Computed volume per atom, electronic permittivity and density of selected crystals of space group Amm2

Calculations with PBEsol in VASP 6.6.1 provide the volume per atom, electronic permittivity and density of the 6 crystals of space group Amm2 compiled below.

\begin{tabular}{lrrr}
\hline
crystal & volume per atom (Å³) & electronic relative permittivity & density (g/cm³) \\
\hline
MgTaVO6 & 15.7 & 3.34 & 4.2 \\
KNbO3 & 12.8 & 5.59 & 4.7 \\
Ca2HfSnO6 & 13.4 & 4.14 & 5.9 \\
HfTiGe2O6 & 12.9 & 6.03 & 6.0 \\
Ba2ZrTiO6 & 13.9 & 5.21 & 6.1 \\
Zr2HfTiO8 & 10.7 & 6.08 & 6.9 \\
\hline
\end{tabular}

The volume per atom of MgTaVO6, 15.7 Å³, is the largest volume per atom in the set. At the other end lies Zr2HfTiO8, with 10.7 Å³. Across the table, volume per atom and electronic permittivity tend to run in opposite directions: crystals with a larger volume per atom mostly have a lower electronic permittivity. Comparing HfTiGe2O6 with KNbO3 gives a counterexample. The volume per atom of HfTiGe2O6 (12.9 Å³) exceeds that of KNbO3 (12.8 Å³), while the electronic permittivity of HfTiGe2O6 (6.03) is higher than that of KNbO3 (5.59). Separating the 3 crystals that contain hafnium from the others gives mean volume per atom values of 12.3 Å³ and 14.1 Å³, respectively.